# Calculated mean nearest-neighbour distance and maximum zone-centre phonon frequency without LO shift for a set of crystals that contain tin

Here are the calculated mean nearest-neighbour distance and maximum zone-centre phonon frequency without LO shift for 13 crystals that contain tin, obtained with RPBE in SIESTA.

| crystal | structure | mean nearest-neighbour distance (Å) | max. phonon at Γ, no LO shift (cm⁻¹) |
|---|---|---|---|
| SnSiO4 | Cmmm | 1.872 | 782.9 |
| SnO2 | rutile | 2.123 | 674.7 |
| SnO2 | P4_2/nmc | 2.092 | 656.8 |
| Ba2SnPbO6 | Fm-3m | 2.321 | 628.8 |
| MgSnN2 | P3m1 | 2.097 | 622.8 |
| SnPbO3 | cubic perovskite | 2.271 | 617.5 |
| Sn2SN2 | P6_3/mmc | 2.333 | 527.0 |
| Si3Sn | P-3m1 | 2.454 | 463.5 |
| Si7Sn | R3 | 2.403 | 461.5 |
| Si3Sn | R3m | 2.453 | 460.1 |
| Li2AgSn | F-43m | 2.899 | 326.8 |
| Cd3SnSe2S2 | P3m1 | 2.676 | 259.9 |
| NbGe2Sn | P-4m2 | 2.631 | 251.3 |

There is a tendency for the maximum zone-centre phonon frequency without LO shift to be lower in crystals whose mean nearest-neighbour distance is larger. Compare Li2AgSn with NbGe2Sn: mean nearest-neighbour distance 2.899 Å against 2.631 Å, maximum zone-centre phonon frequency without LO shift 326.8 cm⁻¹ against 251.3 cm⁻¹. The mean nearest-neighbour distance of Li2AgSn is larger, and still its maximum zone-centre phonon frequency without LO shift is higher. Averaged over the 5 crystals that contain oxygen, the maximum zone-centre phonon frequency without LO shift is 672.1 cm⁻¹, against 421.6 cm⁻¹ for the rest. The maximum zone-centre phonon frequency without LO shift ranges from 251.3 cm⁻¹ for NbGe2Sn to 782.9 cm⁻¹ for SnSiO4.